## Computed maximum gap near the Fermi level and maximum shift of a host atom: tellurium vacancies

For this exercise we took 8 tellurium vacancies and calculated their maximum gap near the Fermi level and maximum shift of a host atom with r2SCAN+rVV10, using the unnamed plane-wave code. The results are in the table.

| crystal | crystal structure | defect | max. gap near the Fermi level (eV) | max. shift of a host atom (Å) |
|---|---|---|---|---|
| MgZn2Te3 | Imm2 | Te vacancy (next to 2 Mg and 2 Zn), cell of 29 atoms | 2.0 | 0.94 |
| Zn3Te2Se | I-4m2 | Te vacancy, cell of 29 atoms | 1.8 | 0.87 |
| MgZn2Cd2Te5 | R3m | Te vacancy (next to 1 Mg and 3 Zn), cell of 29 atoms | 1.4 | 0.97 |
| MoTe2 | R3m | Te vacancy (site 1 of 2), cell of 35 atoms | 0.6 | 0.16 |
| GeBi4Te7 | P-3m1 | Te vacancy (site 1 of 4), cell of 35 atoms | 0.5 | 0.19 |
| GeBi2Te4 | R3m | Te vacancy (next to 3 Bi and 3 Ge), cell of 27 atoms | 0.3 | 0.19 |
| WMo3Te7S | Cm | Te vacancy (site 1 of 7), cell of 23 atoms | 0.3 | 0.16 |
| Mo2Te3Se | P3m1 | Te vacancy (site 1 of 3), cell of 23 atoms | 0.2 | 0.11 |

Of all the crystals, the Te vacancy in MgZn2Te3 had the largest maximum gap near the Fermi level (2.0 eV), while the Te vacancy in Mo2Te3Se had the smallest (0.2 eV). Next we compared the maximum shift of a host atom with the maximum gap near the Fermi level. Crystals with a larger maximum shift of a host atom mostly had a larger maximum gap near the Fermi level as well, though not in every case. Not all crystals followed this. Compared with the Te vacancy in MoTe2, the Te vacancy in GeBi2Te4 had a larger maximum shift of a host atom, 0.19 Å against 0.16 Å, and still a smaller maximum gap near the Fermi level, 0.3 eV against 0.6 eV.